This table contains 9 crystals of three elements. Their density of states at the Fermi level and minimum optical phonon frequency were computed with PBE in GPAW.

```
crystal   structure  DOS at the Fermi level (states/eV per atom)  min. optical phonon at Γ (cm⁻¹)
CaCdO2       P4/mmm                                        0.102                           −248.6
Rb2TaCl6      Fm-3m                                        1.354                             25.0
Rb2MoCl6      Fm-3m                                        0.964                             30.7
NbSiC2       P6_3mc                                        0.442                             71.7
Li2InPd       F-43m                                        0.384                            132.8
Ta3NbC4       Pm-3m                                        0.352                            146.0
Fe2CoNi      P4/mmm                                        1.048                            174.4
Li2AlPd       F-43m                                        0.380                            191.8
MoSiGe         I4mm                                        0.112                            192.5
```

In the present data, the minimum optical phonon frequency and the density of states at the Fermi level are not related in any evident way. The highest density of states at the Fermi level in the table is found for Rb2TaCl6 (1.354 states/eV per atom), the lowest for CaCdO2 (0.102 states/eV per atom).

By convention, imaginary phonon frequencies are given as negative numbers in the table. A structure with such frequencies is not stable in the form considered.